# Calculated volume per atom, maximum zone-centre phonon frequency without LO shift, formation energy and effective electron mass for crystals that contain lead

Calculations with r2SCAN in the unnamed code provide the volume per atom, maximum zone-centre phonon frequency without LO shift, formation energy and effective electron mass of the 18 crystals that contain lead compiled below.

| crystal | structure | volume per atom (Å³) | max. phonon at Γ, no LO shift (cm⁻¹) | formation energy (eV/atom) | electron mass (mₑ) |
|---|---|---|---|---|---|
| SrHf2PbO6 | P4mm | 14.1 | 769 | −3.1760 | 0.52 |
| BaZr2PbO6 | Pmm2 | 14.8 | 709 | −3.1493 | 0.72 |
| BaZr2PbO6 | Fm-3m | 14.6 | 820 | −3.1297 | 0.39 |
| ZrAl2PbO6 | R32 | 10.5 | 770 | −2.7902 | 1.34 |
| Ba2ZrPbO6 | Fm-3m | 15.3 | 750 | −2.7660 | 0.38 |
| Hf2SnPbO6 | Amm2 | 14.3 | 744 | −2.7103 | 0.36 |
| Ba3ZrPb2O9 | P-3m1 | 15.4 | 749 | −2.4812 | 0.24 |
| ScVPb2O6 | Amm2 | 13.7 | 839 | −2.3935 | 1.53 |
| ScPb2SbO6 | Fm-3m | 13.3 | 802 | −2.0471 | 0.31 |
| CsRbPb2Cl6 | Pmn2_1 | 32.6 | 225 | −1.7658 | 0.85 |
| ScPb2BiO6 | Fm-3m | 14.1 | 764 | −1.7405 | 0.43 |
| Cs2Pb2O3 | R-3m | 27.4 | 624 | −1.3836 | 0.34 |
| Cs2GePbI6 | Fm-3m | 46.2 | 124 | −1.1887 | 0.15 |
| Pb6TeSe5 | P3m1 | 37.1 | 149 | −0.5348 | 0.25 |
| ZnPb2Se2S | I-4m2 | 31.8 | 236 | −0.5144 | 0.53 |
| ZnPbTeSe | R3m | 33.9 | 185 | −0.4857 | 0.44 |
| Ag2PbO2 | I4_1/amd | 16.9 | 515 | −0.4574 | 0.32 |
| Si7PbC8 | Pm | 11.2 | 945 | −0.0309 | 0.27 |

Among the entries, the highest maximum zone-centre phonon frequency without LO shift belongs to Si7PbC8, at 945 cm⁻¹, and the lowest to Cs2GePbI6, at 124 cm⁻¹. The data show a tendency for the maximum zone-centre phonon frequency without LO shift to be lower in crystals whose volume per atom is larger. Comparing ScVPb2O6 with ZrAl2PbO6 gives a counterexample. The volume per atom of ScVPb2O6 (13.7 Å³) exceeds that of ZrAl2PbO6 (10.5 Å³), while the maximum zone-centre phonon frequency without LO shift of ScVPb2O6 (839 cm⁻¹) is higher than that of ZrAl2PbO6 (770 cm⁻¹). A similar departure occurs for BaZr2PbO6 (Fm-3m) and SrHf2PbO6. Although BaZr2PbO6 (Fm-3m) has the larger volume per atom (14.6 Å³, compared with 14.1 Å³ for SrHf2PbO6), the maximum zone-centre phonon frequency without LO shift of BaZr2PbO6 (Fm-3m) is higher, at 820 cm⁻¹ against 769 cm⁻¹.